For 8 crystals of space group P2_1 I calculated the band gap and effective electron mass with PBEsol, using GPAW, and the following table sets out the results. I have included the mean atomic mass, but it was not calculated in the same sense as the other columns. It comes from the formula alone.

\begin{tabular}{lrrr}
\hline
crystal & band gap (eV) & mean atomic mass (u) & electron mass (mₑ) \\
\hline
ZrSiO4 & 2.38 & 31 & 1.3 \\
Cs2HgCl4 & 2.99 & 87 & 0.6 \\
Ba2SiGeO6 & 3.98 & 47 & 0.4 \\
Cs2HgBr4 & 2.40 & 112 & 0.5 \\
Si2PN3 & 1.82 & 22 & 0.5 \\
TaAlO4 & 2.92 & 45 & 2.3 \\
Na5AlSe2S2 & 2.33 & 36 & 0.2 \\
K2ZnCdO3 & 0.98 & 43 & 0.2 \\
\hline
\end{tabular}

On the whole, crystals with a larger band gap also have a higher mean atomic mass, though the rule is not strict. I would point to ZrSiO4 and K2ZnCdO3 as a case that goes against this. Although ZrSiO4 has the larger band gap (2.38 eV, compared with 0.98 eV), its mean atomic mass (31 u) is lower than that of K2ZnCdO3 (43 u). ZrSiO4 and Cs2HgBr4 have nearly the same band gap (2.38 eV and 2.40 eV), but their mean atomic mass differs clearly: 31 u against 112 u. At one end of the range in band gap stands Ba2SiGeO6 with 3.98 eV, at the other K2ZnCdO3 with 0.98 eV.